The table lists the maximum atomic spin moment and maximum gap near the Fermi level of 7 molybdenum-doped crystals, calculated with HSE06@PBE in GPAW. Structure relaxation had been done beforehand with PBE.

```
crystal	crystal structure	defect	max. spin moment of an atom (μB)	max. gap near the Fermi level (eV)
KNbF6	P4_2/mcm	Mo-doped, cell of 32 atoms	0.82	4.29
KSbO3	R-3	Mo-doped, cell of 40 atoms	0.67	2.65
LaTaO4	P2_1/c	Mo-doped, cell of 24 atoms	0.74	2.57
TaNbO5	Cm	Mo-doped, cell of 28 atoms	0.76	1.98
Ta2O5	Cmmm	Mo-doped, cell of 28 atoms	0.77	1.88
HfSnS4	I-4	Mo-doped, cell of 30 atoms	1.29	1.36
NbBiO4	P2/c	Mo-doped, cell of 24 atoms	0.73	1.33
```

No crystal in the table exceeds the maximum gap near the Fermi level of Mo-doped KNbF6, 4.29 eV, and none falls below that of Mo-doped NbBiO4, 1.33 eV. Maximum atomic spin moment and maximum gap near the Fermi level do not appear to be linked in any clear way here.